Here we turn to 9 films with (001) faces. Their mean nearest-neighbour distance, surface energy, ionisation energy and electron affinity, as listed in the table, come from calculations with r2SCAN performed in VASP 6.6.1.

<table>
<tr><th>crystal</th><th>crystal structure</th><th>film</th><th>mean nearest-neighbour distance (Å)</th><th>surface energy (J/m²)</th><th>ionisation energy (eV)</th><th>electron affinity (eV)</th></tr>
<tr><td>GeO2(001)</td><td>rutile</td><td>5.8 Å</td><td>1.791</td><td>1.4</td><td>8.536</td><td>5.52</td></tr>
<tr><td>CdCl2(001)</td><td>Pnnm</td><td>9.7 Å</td><td>2.552</td><td>0.4</td><td>7.662</td><td>4.60</td></tr>
<tr><td>CaCl2(001)</td><td>Pnnm</td><td>8.2 Å</td><td>2.646</td><td>0.4</td><td>7.466</td><td>1.58</td></tr>
<tr><td>CaBr2(001)</td><td>rutile</td><td>11.0 Å</td><td>2.826</td><td>0.4</td><td>6.625</td><td>1.69</td></tr>
<tr><td>SnO2(001)</td><td>Pbcn</td><td>7.9 Å</td><td>2.018</td><td>1.7</td><td>7.497</td><td>6.34</td></tr>
<tr><td>CdO(001)</td><td>rock salt</td><td>21.2 Å</td><td>2.359</td><td>0.8</td><td>5.011</td><td>4.88</td></tr>
<tr><td>HfO2(001)</td><td>P4_2/mnm</td><td>6.4 Å</td><td>1.940</td><td>1.8</td><td>6.704</td><td>1.88</td></tr>
<tr><td>SiO2(001)</td><td>rutile</td><td>6.7 Å</td><td>1.699</td><td>3.1</td><td>7.152</td><td>3.94</td></tr>
<tr><td>RhAsTe(001)</td><td>P2_13</td><td>12.3 Å</td><td>2.496</td><td>0.9</td><td>4.931</td><td>4.71</td></tr>
</table>

The table shows a general tendency for the surface energy to decrease with increasing mean nearest-neighbour distance, even if individual crystals depart from it. The tendency is not without exceptions. Thus SnO2(001) has a larger mean nearest-neighbour distance than GeO2(001) (2.018 Å against 1.791 Å), yet its surface energy is higher: 1.7 J/m² compared with 1.4 J/m².